## Crystals of space group R-3m that contain chlorine: lattice parameter c, volume per atom and maximum zone-centre phonon frequency without LO shift

Below are 11 crystals of space group R-3m that contain chlorine with their lattice parameter c, volume per atom and maximum zone-centre phonon frequency without LO shift, all calculated with PBE using Quantum ESPRESSO.

| crystal | c (Å) | volume per atom (Å³) | max. phonon at Γ, no LO shift (cm⁻¹) |
|---|---|---|---|
| Na2HCl | 18.538 | 19.13 | 643 |
| NaAgCl2 | 19.230 | 22.66 | 175 |
| Sr2NCl | 21.286 | 23.41 | 376 |
| Ag2BrCl | 19.769 | 23.46 | 150 |
| Na2BrCl | 20.364 | 25.34 | 197 |
| GePbCl4 | 23.408 | 26.72 | 181 |
| KNaCl2 | 21.057 | 27.44 | 178 |
| NaTlCl2 | 21.774 | 28.58 | 161 |
| SrPbCl4 | 24.341 | 29.11 | 173 |
| CsNaCl2 | 22.741 | 32.44 | 154 |
| Cs2BrCl | 25.066 | 47.14 | 107 |

Of these, Na2HCl has the highest maximum zone-centre phonon frequency without LO shift (643 cm⁻¹) and Cs2BrCl the lowest maximum zone-centre phonon frequency without LO shift (107 cm⁻¹). Where the maximum zone-centre phonon frequency without LO shift is higher, the volume per atom tends to be smaller. Compare Na2BrCl and NaAgCl2: Na2BrCl has the higher maximum zone-centre phonon frequency without LO shift (197 cm⁻¹, 175 cm⁻¹), but the larger volume per atom (25.34 Å³, 22.66 Å³). Likewise, KNaCl2 has a higher maximum zone-centre phonon frequency without LO shift than Ag2BrCl, 178 cm⁻¹ compared with 150 cm⁻¹, and still its volume per atom is larger, 27.44 Å³ compared with 23.46 Å³.